Crystals that contain silicon: computed density and volume per atom

For 9 crystals that contain silicon, the density and volume per atom given here come from PET-OMAD-S+D3(BJ) calculations run in UPET. The formula alone fixes the mean atomic mass, so this column is not a computed result.

| crystal | structure | density (g/cm³) | volume per atom (Å³) | mean atomic mass (u) |
|---|---|---|---|---|
| CdSiSbN | P3m1 | 5.7 | 20.04 | 69.1 |
| HfSiSe | P4/nmm | 9.3 | 16.98 | 95.2 |
| HfSi2O6 | C222 | 3.6 | 16.75 | 36.7 |
| Ru2SiGe | P2_1 | 9.7 | 13.03 | 75.7 |
| Zr3Si3N8 | P-6 | 4.3 | 13.02 | 33.6 |
| Mg2SiSnN4 | Pm | 4.3 | 12.06 | 31.4 |
| Si2H2O3 | R-3 | 2.2 | 11.54 | 15.2 |
| Si3Ge3N8 | Cc | 4.3 | 11.30 | 29.6 |
| ZrSi2GeO8 | Pm | 5.2 | 9.29 | 29.0 |

In general, the mean atomic mass is higher where the volume per atom is larger. Compare CdSiSbN with HfSiSe: the volume per atom is 20.04 Å³ against 16.98 Å³, while the mean atomic mass is 69.1 u against 95.2 u, so the mean atomic mass of CdSiSbN is lower despite its larger volume per atom. HfSiSe and HfSi2O6 nearly match in volume per atom, at 16.98 Å³ and 16.75 Å³, while their mean atomic masses of 95.2 u and 36.7 u are well apart. For the 3 crystals that contain germanium, the mean volume per atom comes to 11.21 Å³, while the other crystals give 15.06 Å³.